Point defects in crystals that contain manganese compared by maximum atomic spin moment and gap between filled and empty levels

The table lists 7 point defects in crystals that contain manganese with their maximum atomic spin moment and gap between filled and empty levels. All values come from PBE calculations run in VASP 6.6.1. Before these calculations, the crystal structures had been relaxed. The method for that was PBEsol.

| crystal | crystal structure | defect | max. spin moment of an atom (μB) | gap between filled and empty levels (eV) |
|---|---|---|---|---|
| Mg3MnO4 | C2/m | O vacancy (next to 5 Mg and 1 Mn), cell of 31 atoms | 4.4 | 0.696 |
| Sr2MnO4 | I4/mmm | O interstitial, cell of 29 atoms | 2.5 | 0.426 |
| MnSO4 | Cmcm | 4.17% N | 4.5 | 0.184 |
| K2MnS2 | Ibam | 12.5% Ba | 4.0 | 0.035 |
| KMnF3 | cubic perovskite | Fe-doped, cell of 40 atoms | 4.5 | 0.000 |
| MnAlFe2 | Immm | Pt-doped, +0.75% biaxial strain in the (100) plane, cell of 32 atoms | 2.4 | 0.000 |
| MnMoO4 | P2/c | Ga-doped, cell of 24 atoms | 4.1 | 0.000 |

Group the crystals. The 4 that contain oxygen have a mean gap between filled and empty levels of 0.327 eV. The remaining ones have a mean of 0.012 eV. Now compare the gap between filled and empty levels with the maximum atomic spin moment. In this table there is no clear relation between them.